### Lattice parameter a and density of crystals with the zinc-blende structure

We calculated the lattice parameter a and density of 18 crystals with the zinc-blende structure with PET-MAD-S 1.6, running the calculations in UPET 0.3.1. The table gathers the results. One column needs no calculation at all: the mean atomic mass comes straight from the formula.

| crystal | mean atomic mass (u) | a (Å) | density (g/cm³) |
|---|---|---|---|
| TaN | 97 | 4.7290 | 12.24 |
| HfN | 96 | 4.8953 | 10.90 |
| PtSb | 158 | 5.9939 | 9.77 |
| RuN | 58 | 4.5304 | 8.22 |
| TcN | 56 | 4.5659 | 7.81 |
| HgTe | 164 | 6.5793 | 7.65 |
| AgTe | 118 | 6.2564 | 6.39 |
| FeN | 35 | 4.1893 | 6.31 |
| BiSb | 165 | 7.1156 | 6.10 |
| BSb | 66 | 5.2468 | 6.10 |
| PbSe | 143 | 6.8275 | 5.97 |
| BeTe | 68 | 5.6593 | 5.01 |
| CdS | 72 | 5.8768 | 4.73 |
| BeO | 13 | 3.7942 | 3.04 |
| TiSi | 38 | 5.7622 | 2.64 |
| CsCl | 84 | 7.7214 | 2.43 |
| BeS | 21 | 4.8693 | 2.36 |
| NaF | 21 | 5.0745 | 2.13 |

Scanning the lattice parameter a column, you will find the largest value for CsCl, at 7.7214 Å, and the smallest for BeO, at 3.7942 Å. In this table, mean atomic mass and lattice parameter a tend to move in the same direction, with a higher mean atomic mass in most cases pairing with a larger lattice parameter a.

TaN and TiSi run against this tendency. TaN has the higher mean atomic mass of the two (97 u and 38 u), while its lattice parameter a is smaller (4.7290 Å and 5.7622 Å). PtSb and CsCl break the trend as well: PtSb has the higher mean atomic mass (158 u against 84 u), yet its lattice parameter a of 5.9939 Å is smaller than the 7.7214 Å of CsCl. Group the crystals by whether they contain nitrogen. The 5 that do have a mean lattice parameter a of 4.5820 Å, the others one of 5.9059 Å.